### Calculated Young's modulus and band gap for crystals that contain strontium

The table gives calculated values of the Young's modulus and band gap for 8 crystals that contain strontium. The calculations were done in VASP with PBEsol. The mean atomic mass in the table is not a result of the calculations. It follows directly from the formula of each crystal.

| crystal | structure | mean atomic mass (u) | Young's modulus (GPa) | band gap (eV) |
|---|---|---|---|---|
| SrFeO3 | cubic perovskite | 38.3 | 255.8 | 0.00 |
| Sr3Ga3SiGe2H3 | R3 | 54.0 | 102.5 | 0.33 |
| CsSr2AsCl2 | P-6m2 | 75.7 | 33.7 | 0.48 |
| SrCaZnN2 | Cmcm | 44.2 | 103.7 | 0.84 |
| Sr3PbSe4 | Pm-3m | 98.2 | 68.9 | 1.28 |
| Sr2Cu2SeSF2 | P4mm | 56.4 | 90.4 | 1.49 |
| Sr2ScTaO6 | Fm-3m | 49.7 | 248.7 | 3.12 |
| SrCd3F8 | Pm-3m | 48.1 | 80.6 | 3.38 |

As a rough trend, the Young's modulus is lower for crystals whose mean atomic mass is higher. Sr3Ga3SiGe2H3 departs from this tendency: its mean atomic mass is higher than that of SrCd3F8 (54.0 u against 48.1 u), yet its Young's modulus is higher (102.5 GPa against 80.6 GPa).